For 6 crystals that contain zinc, the net spin moment per atom, volume per atom and band gap given below were calculated at the r2SCAN level using the unnamed code.

```
crystal,structure,net moment per atom (μB),volume per atom (Å³),band gap (eV)
MnZn6O8,Fm-3m,0.200,10.166,2.05
Mg4ZnNi3O8,P-6m2,0.375,10.971,1.12
Mg2ZnNiO4,Pm,0.250,11.687,0.63
Zn2CuAs2O8,P-1,0.077,11.985,1.60
Mg3MnZn2O6,P3m1,0.417,12.082,0.00
VZn3,Fmmm,0.606,14.136,0.00
```

A larger net spin moment per atom is, for the most part, accompanied by a smaller band gap. MnZn6O8 and Zn2CuAs2O8 run against this tendency. The net spin moment per atom of MnZn6O8 is larger (0.200 μB against 0.077 μB), yet its band gap is larger (2.05 eV against 1.60 eV).